The table below lists the volume per atom and density of 15 crystals that contain oxygen, all calculated with MS2 in VASP.

```
crystal              structure  volume per atom (Å³)  density (g/cm³)
HfO                      P-62m                12.168            13.27
HfO2                  fluorite                10.568            11.03
BaBiO3                    C2/m                16.576             7.90
TaInSn2O6               P4/mmm                13.582             7.69
Ag2O                     Pn-3m                17.567             7.30
BaMoO3        cubic perovskite                13.142             7.11
BaZr2PbO6                 P4mm                14.625             7.07
PbSb2O6                  P-31m                14.550             6.93
In2O                     Pn-3m                20.940             6.49
GeSnO3        cubic perovskite                12.841             6.19
BaTiO3                    P4mm                12.829             6.04
TiO                      P-62m                10.305             5.15
K2SrSb2O7               I4/mmm                14.323             5.04
ZrHClO                    Pmm2                13.868             4.30
YSc2AlSi4O14                C2                11.379             3.60
```

Looking at the volume per atom, the extremes are In2O at 20.940 Å³ and TiO at 10.305 Å³. Sorting by volume per atom tells little about the density here, as the two do not appear to be related. To get the density, take the mean atomic mass in u, divide it by the volume per atom in Å³, and multiply by 1.6605 to convert to g/cm³.

Calculations like these do not tell us whether all of these crystals can actually be made, and some of them exist only on paper.